# Mean nearest-neighbour distance, density of states near the Fermi level, work function and surface energy of films with (110) faces

Each row of the table is one of 6 films with (110) faces, and the columns give the mean nearest-neighbour distance, density of states near the Fermi level, work function and surface energy. These values were obtained by calculation with PBE in CP2K 2026.2.

```
crystal      crystal structure    film  mean nearest-neighbour distance (Å)  DOS within 0.2 eV of the Fermi level (states/eV per atom)  work function (eV)  surface energy (J/m²)
Pt(110)                    fcc   5.6 Å                               2.7101                                                        2.0               5.507                  1.961
Ta(110)                    bcc  11.6 Å                               2.8010                                                        1.3               4.938                  2.447
W(110)                     bcc   6.8 Å                               2.6928                                                        0.9               4.823                  3.414
NiPtSi(110)              I-4m2   7.8 Å                               2.3728                                                        0.6               4.969                  1.530
Ti2CN(110)              P4/mmm  10.6 Å                               2.0772                                                        0.3               3.468                  1.462
ZrHfC2(110)             P4/mmm   9.3 Å                               2.2742                                                        0.1               4.140                  1.772
```

Sort the rows by mean nearest-neighbour distance and the density of states near the Fermi level mostly climbs along with it, so a larger mean nearest-neighbour distance usually means a higher density of states near the Fermi level. The trend breaks for Ta(110) and Pt(110): Ta(110) has a larger mean nearest-neighbour distance (2.8010 Å, against 2.7101 Å for Pt(110)), but the density of states near the Fermi level of Ta(110) is lower, at 1.3 states/eV per atom against 2.0 states/eV per atom. Even with nearly equal mean nearest-neighbour distance, at 2.7101 Å for Pt(110) and 2.6928 Å for W(110), the two crystals differ clearly in density of states near the Fermi level, which is 2.0 states/eV per atom and 0.9 states/eV per atom.